Band gaps in crystals that contain gold

With LDA in ABINIT 10.8.3, we calculate the band gaps of 11 crystals that contain gold and list them below. The calculations start from crystal structures that r2SCAN has already relaxed. We obtain the mean atomic mass from the formula alone, not from the calculations.

| crystal | structure | mean atomic mass (u) | band gap (eV) |
|---|---|---|---|
| InAu2Bi3 | P4/mmm | 189.3 | 0.000 |
| AuSn | NiAs type | 157.8 | 0.000 |
| Rb4Au7Sn2 | R-3m | 150.6 | 0.000 |
| HfGaAu | half-Heusler | 148.4 | 0.594 |
| Ba2AuP | Heusler | 125.7 | 0.518 |
| ZrGaAu | half-Heusler | 119.3 | 0.613 |
| TiGaAu | half-Heusler | 104.9 | 0.651 |
| Sr2AuP | Heusler | 100.8 | 0.504 |
| GaAu2BiO4 | P-3m1 | 92.1 | 0.176 |
| GaInAu2S4 | I-42m | 88.3 | 0.000 |
| Ca2AuP | Heusler | 77.0 | 0.289 |

- The band gap does not follow the mean atomic mass in any clear way across these crystals.
- Each step down the group lowers the band gap: TiGaAu 0.651 eV, ZrGaAu 0.613 eV, HfGaAu 0.594 eV.
- With a mean atomic mass of 150.6 u for Rb4Au7Sn2 and 148.4 u for HfGaAu, the two are close. Their band gap is not: 0.000 eV and 0.594 eV.

With LDA, calculated band gaps usually fall below the measured ones.